## Surface energy and mean nearest-neighbour distance for a set of films with (001) faces that contain molybdenum

The table below lists the surface energy and mean nearest-neighbour distance of 8 films with (001) faces that contain molybdenum, as calculated with MACE-MPA-0 in MACE 0.3.16.

```
crystal	crystal structure	film	surface energy (J/m²)	mean nearest-neighbour distance (Å)
W2Mo(001)	I4/mmm	18.9 Å	3.990	2.7251
WMo2(001)	Fmmm	13.3 Å	2.866	2.7162
TaMo2(001)	Cmcm	9.0 Å	2.859	2.6994
Mo(001)	bcc	9.5 Å	3.223	2.6704
Ti2MoSi6(001)	C222	6.5 Å	1.685	2.5810
MoGe2(001)	Pnma	4.3 Å	1.785	2.5614
Ni4Mo(001)	I4/m	7.0 Å	2.799	2.5106
CoMo2S4(001)	C2/m	10.8 Å	1.595	2.2757
```

In most cases, the crystals whose surface energy is higher are also those whose mean nearest-neighbour distance is larger. One exception is Ni4Mo(001). Its surface energy of 2.799 J/m² exceeds the 1.685 J/m² of Ti2MoSi6(001), while its mean nearest-neighbour distance, at 2.5106 Å, is smaller than that of Ti2MoSi6(001), at 2.5810 Å. The largest mean nearest-neighbour distance in the table belongs to W2Mo(001) (2.7251 Å), the smallest to CoMo2S4(001) (2.2757 Å).